# Formation energy, Debye temperature, Poisson's ratio and volume per atom, crystals that contain oxygen

The formation energy, Debye temperature, Poisson's ratio and volume per atom of 12 crystals that contain oxygen were calculated with SevenNet-l3i5+D3(BJ), using SevenNet, and are given in the table.

| crystal | formation energy (eV/atom) | elastic Debye temperature (K) | Poisson's ratio | volume per atom (Å³) |
|---|---|---|---|---|
| Mg2SiCO6 (R32) | −2.304 | 608.78 | 0.225 | 10.060 |
| Li4Ta3NbO12 (R3) | −2.694 | 469.79 | 0.275 | 10.660 |
| ScAl2InO6 (P-3m1) | −2.849 | 661.61 | 0.295 | 10.718 |
| Li4TaNb3O12 (R3) | −2.573 | 468.50 | 0.302 | 10.730 |
| NaLiNbSbO6 (R3) | −2.087 | 596.74 | 0.257 | 11.311 |
| YGa2InO6 (P-3m1) | −2.276 | 492.04 | 0.318 | 12.178 |
| ScGaIn2O6 (P-3m1) | −2.173 | 468.40 | 0.326 | 12.405 |
| Sc3SbO6 (R3) | −2.967 | 487.44 | 0.305 | 12.448 |
| HfZnO3 (C2/m) | −2.678 | 349.56 | 0.341 | 12.457 |
| BaSrHfTiO6 (Pmm2) | −3.329 | 501.95 | 0.253 | 13.483 |
| Na2PbO2 (P2_12_12_1) | −1.342 | 225.96 | 0.199 | 16.474 |
| CsNaI2O8 (R-3m) | −0.791 | 163.62 | 0.304 | 18.571 |

Of all entries, ScAl2InO6 has the highest Debye temperature, 661.61 K, and CsNaI2O8 the lowest Debye temperature, 163.62 K. On the whole, volume per atom runs against Debye temperature: the higher the Debye temperature, the smaller the volume per atom, with exceptions. BaSrHfTiO6 and Li4TaNb3O12 go against this: BaSrHfTiO6 has the higher Debye temperature (501.95 K against 468.50 K) but the larger volume per atom (13.483 Å³ against 10.730 Å³). Crystals that contain sodium (3 of them) average 328.77 K in Debye temperature. The others average 500.90 K.